# Calculated band gap and electron affinity for films that contain sulfur

For 6 films that contain sulfur, the band gap and electron affinity were calculated with PBEsol+D3, using GPAW. The results are given in the following table. Before these calculations, the structures were relaxed with r2SCAN, which is not the method used here.

| crystal | crystal structure | film | band gap (eV) | electron affinity (eV) |
|---|---|---|---|---|
| GaInS3(11-20) | R3c | 6.4 Å | 1.122 | 4.95 |
| ZnHgTeS(11-20) | P3m1 | 8.6 Å | 1.209 | 4.37 |
| Cd5SeS4(100) | Imm2 | 6.2 Å | 1.711 | 4.17 |
| MgBeHgS3(11-20) | P3m1 | 7.7 Å | 1.943 | 3.91 |
| BaCSNCl(010) | P2_1/m | 4.6 Å | 4.170 | 2.28 |
| BeS(10-10) | wurtzite | 17.7 Å | 4.710 | 1.56 |

The band gap ranges from 1.122 eV for GaInS3(11-20) to 4.710 eV for BeS(10-10). The crystal ranked first by band gap is ranked last by electron affinity, and so on through the whole table.